### Chlorine-doped crystals that contain oxygen: change in volume per atom and distance to the site's neighbours

The table lists the change in volume per atom and distance to the site's neighbours of 7 chlorine-doped crystals that contain oxygen, all calculated with PBE in VASP.

| crystal | crystal structure | defect | change in volume (%) | mean distance to neighbours (Å) |
|---|---|---|---|---|
| Mg2ZnCdO4 | P4mm | Cl-doped, cell of 32 atoms | 9.53 | 2.6353 |
| SiSn3O8 | R-3 | Cl-doped, cell of 24 atoms | 11.86 | 2.4612 |
| Ag2O | Pn-3m | Cl-doped, cell of 24 atoms | 7.30 | 2.4581 |
| BaSr2Ti3O9 | P-3m1 | Cl-doped, cell of 30 atoms | 4.39 | 2.4419 |
| BaCaW2O8 | I-4 | Cl-doped, cell of 24 atoms | 5.52 | 2.4409 |
| Al2CO | Ima2 | Cl-doped, cell of 32 atoms | 4.75 | 2.4051 |
| RhO2 | P4_2/mnm | Cl-doped, cell of 24 atoms | 4.34 | 2.2098 |

Cl-doped RhO2 has the smallest distance to the site's neighbours of the set and Cl-doped Mg2ZnCdO4 the largest, with 2.2098 Å and 2.6353 Å. The table shows a tendency for the change in volume per atom to increase along with the distance to the site's neighbours.

One exception involves Cl-doped Mg2ZnCdO4 and Cl-doped SiSn3O8. Although Cl-doped Mg2ZnCdO4 has the larger distance to the site's neighbours, with 2.6353 Å against 2.4612 Å, its change in volume per atom of 9.53 % is smaller than that of Cl-doped SiSn3O8, 11.86 %. With almost equal distance to the site's neighbours (2.4612 Å for Cl-doped SiSn3O8, 2.4581 Å for Cl-doped Ag2O), the two crystals still reach quite different values of change in volume per atom, 11.86 % and 7.30 %.